Calculated values for crystals that contain bromine, effective electron mass and band gap

For 9 crystals that contain bromine we calculated the effective electron mass and band gap with LDA, using VASP. The results are collected in the table below. Before these calculations, all structures had been relaxed with PBE. The mean atomic mass follows from the formula, so it does not depend on the method used.

```
crystal,structure,electron mass (mₑ),band gap (eV),mean atomic mass (u)
CsKPdBr4,Pmmm,0.968,1.18,85
KAu2Br3,Cmcm,0.840,2.33,112
Ba3CaBr8,Pm-3m,0.437,3.56,91
RbAu2Br3,Cmcm,0.415,1.24,120
Cs2SnI3BrCl2,Cm,0.347,0.59,102
Cs2SnI3Br3,Fmm2,0.308,0.42,112
Cs2Au2Br3Cl3,Fmm2,0.304,0.88,101
Cs2LiSbBr6,Amm2,0.139,0.50,87
Mg4CBr4,I4/mmm,0.118,0.81,48
```

The largest effective electron mass in the table belongs to CsKPdBr4, and the smallest effective electron mass belongs to Mg4CBr4. The table shows a positive tendency between effective electron mass and band gap. A larger effective electron mass mostly comes with a larger band gap. A counterexample: Cs2SnI3Br3 (effective electron mass 0.308 mₑ, band gap 0.42 eV) and Mg4CBr4 (effective electron mass 0.118 mₑ, band gap 0.81 eV). The effective electron mass of Cs2SnI3Br3 is larger, yet its band gap is smaller. CsKPdBr4 and Ba3CaBr8 form a further exception. CsKPdBr4 has 0.968 mₑ for its effective electron mass and Ba3CaBr8 has 0.437 mₑ, so the effective electron mass of CsKPdBr4 is larger. Even so, CsKPdBr4 has a band gap of 1.18 eV, which is smaller than the 3.56 eV of Ba3CaBr8.